Computed Fermi velocity and density of states near the Fermi level for crystals of the Cu3Au type

We calculate the Fermi velocity and density of states near the Fermi level of 13 crystals of the Cu3Au type with LAK, using VASP, and collect the results in the table below. All crystal structures are relaxed beforehand with r2SCAN. Only the mean atomic mass derives from the formula itself, not from the calculations.

| crystal | mean atomic mass (u) | mean Fermi velocity (×10⁵ m/s) | DOS within 0.2 eV of the Fermi level (states/eV per atom) |
|---|---|---|---|
| V3Au | 87.45 | 2.71 | 1.6 |
| V3Ag | 65.17 | 2.35 | 1.6 |
| CrRh3 | 90.18 | 5.17 | 1.0 |
| V3Pt | 86.98 | 2.75 | 1.5 |
| Mn3Ge | 59.36 | 3.17 | 0.8 |
| V3Cu | 54.09 | 2.32 | 1.5 |
| InAg3 | 109.61 | 13.12 | 0.3 |
| TiAl3 | 32.20 | 5.56 | 0.5 |
| Zr3Cu | 84.30 | 2.56 | 1.3 |
| Fe3Pt | 90.65 | 3.16 | 0.9 |
| V3Zn | 54.55 | 3.54 | 0.7 |
| TaCo3 | 89.44 | 3.09 | 0.6 |
| Ti3Cu | 51.79 | 1.63 | 1.5 |

In most cases, the crystal with the higher density of states near the Fermi level has the lower Fermi velocity. CrRh3 departs from this trend: its density of states near the Fermi level is higher than that of TaCo3 (1.0 states/eV per atom against 0.6 states/eV per atom), yet its Fermi velocity is higher (5.17 ×10⁵ m/s against 3.09 ×10⁵ m/s).

Another exception involves V3Au and V3Cu. The density of states near the Fermi level of V3Au is higher, at 1.6 states/eV per atom compared with 1.5 states/eV per atom, but its Fermi velocity of 2.71 ×10⁵ m/s is higher than the 2.32 ×10⁵ m/s of V3Cu. Moving one element down its group gives the series V3Cu 2.32 ×10⁵ m/s, V3Ag 2.35 ×10⁵ m/s, V3Au 2.71 ×10⁵ m/s, and the Fermi velocity grows at each step.